The maximum atomic spin moment and degree of spin polarisation near the Fermi level shown here for 6 crystals of four elements are calculated values. VASP was used, with BLYP as the method. All structures had been relaxed beforehand, with PBE.

| crystal | structure | max. spin moment of an atom (μB) | degree of spin polarisation (%) |
|---|---|---|---|
| FeNiPdPt | Pmmm | 3.11 | 58.41 |
| Lu2ZrCoO6 | Fm-3m | 0.64 | 71.40 |
| La2ZrCoO6 | Fm-3m | 0.94 | 86.93 |
| Sr2MnCoO5 | P4/mmm | 2.90 | 73.09 |
| NiSnBi2O6 | Cm | 1.56 | 1.76 |
| FeSnBi2O6 | Cm | 3.56 | 78.78 |

Between maximum atomic spin moment and degree of spin polarisation near the Fermi level, no clear connection can be made out for these crystals. The largest maximum atomic spin moment in the table is found for FeSnBi2O6 (3.56 μB), the smallest for Lu2ZrCoO6 (0.64 μB). Among the listed crystals, 3 contain cobalt. Their mean maximum atomic spin moment is 1.49 μB, against 2.74 μB for the others.